This table records the maximum shift of a host atom and maximum gap near the Fermi level obtained for 7 point defects in crystals that contain bismuth. All values were calculated with PBEsol in the unnamed code.

```
crystal     crystal structure                                                                      defect  max. shift of a host atom (Å)  max. gap near the Fermi level (eV)
In2Ag3BiO6               C2/m                                   O vacancy (site 2 of 2), cell of 35 atoms                            0.6                                0.96
Mg3BiSb                  P3m1  O interstitial, −0.8% biaxial strain in the (0001) plane, cell of 46 atoms                            0.8                                0.34
ZrAg3Bi3S8               R-3m                                         Ag-on-Bi antisite, cell of 30 atoms                            0.6                                0.54
BiFeO3                    R3c                                                Fe vacancy, cell of 39 atoms                            0.3                                0.30
KBiS2                    R-3m                                           Ar interstitial, cell of 29 atoms                            0.4                                1.45
Bi3SbTe5Se                  –                           Te vacancy (site 5 of 5), sheet, cell of 19 atoms                            0.2                                0.42
LaFeBi2O6                  R3                                  Bi vacancy (3-fold site), cell of 29 atoms                            0.5                                0.37
```

The calculated maximum gap near the Fermi level was largest for the Ar interstitial in KBiS2 (1.45 eV) and smallest for the Fe vacancy in BiFeO3 (0.30 eV). In these results, maximum gap near the Fermi level and maximum shift of a host atom did not appear to be related in any clear way.